## Comparing point defects in crystals that contain cadmium by gap between filled and empty levels and outward shift of the neighbours

Using PBEsol in VASP 6.6.1, we calculated the gap between filled and empty levels and outward shift of the neighbours of 14 point defects in crystals that contain cadmium, and the results are collected in the table below.

| crystal | crystal structure | defect | gap between filled and empty levels (eV) | mean outward shift of neighbours (Å) |
|---|---|---|---|---|
| Mg3CdTe3Se | Pmm2 | Cd vacancy, cell of 31 atoms | 1.018 | −0.376 |
| CdGeAs2 | I-42d | Ge-on-Cd antisite, cell of 32 atoms | 0.000 | −0.089 |
| Zn2CdHgS4 | R3m | S-on-Hg antisite, cell of 32 atoms | 0.576 | −0.079 |
| ZnCdTe2 | P-4m2 | Cd-on-Te antisite, cell of 32 atoms | 0.298 | −0.075 |
| Zn3Cd2Te4Se | R3m | Te vacancy (site 4 of 4), cell of 29 atoms | 0.818 | −0.062 |
| ZnCdSe2 | R3m | Se vacancy (next to 1 Cd and 3 Zn), +2% biaxial strain in the (0001) plane, cell of 27 atoms | 1.284 | −0.040 |
| MgZnCd3Te5 | Cm | Mg-on-Cd antisite (site 2 of 3), cell of 30 atoms | 1.109 | −0.024 |
| Cd2HgS3 | P3m1 | Hg-on-Cd antisite (site 2 of 2), cell of 24 atoms | 0.224 | 0.018 |
| Zn3CdSeS3 | P3m1 | Se-on-S antisite (next to 3 Cd and 1 Zn), +3% biaxial strain in the (0001) plane, cell of 32 atoms | 1.230 | 0.080 |
| Zn2CdHg3Te6 | Cm | Hg-on-Zn antisite (site 2 of 2), cell of 24 atoms | 0.018 | 0.136 |
| HgCdTe2 | R3m | Te-on-Hg antisite, cell of 28 atoms | 0.370 | 0.158 |
| ZnCd3Se4 | P-43m | Cd-on-Zn antisite, cell of 32 atoms | 0.607 | 0.162 |
| Zn2CdSeS2 | Imm2 | Cd-on-Zn antisite (next to 4 S), cell of 30 atoms | 1.162 | 0.166 |
| Cd2TeS | R3m | Te-on-S antisite (site 1 of 2), cell of 32 atoms | 0.038 | 0.196 |

No crystal in the table has a gap between filled and empty levels above that of the Se vacancy in ZnCdSe2, which comes to 1.284 eV, and none falls below that of the Ge-on-Cd antisite in CdGeAs2, at 0.000 eV. As far as this table goes, the gap between filled and empty levels and the outward shift of the neighbours seem to be unrelated. If the table is split in two, the 6 crystals that contain selenium average 1.020 eV in gap between filled and empty levels, while the remaining ones average 0.329 eV.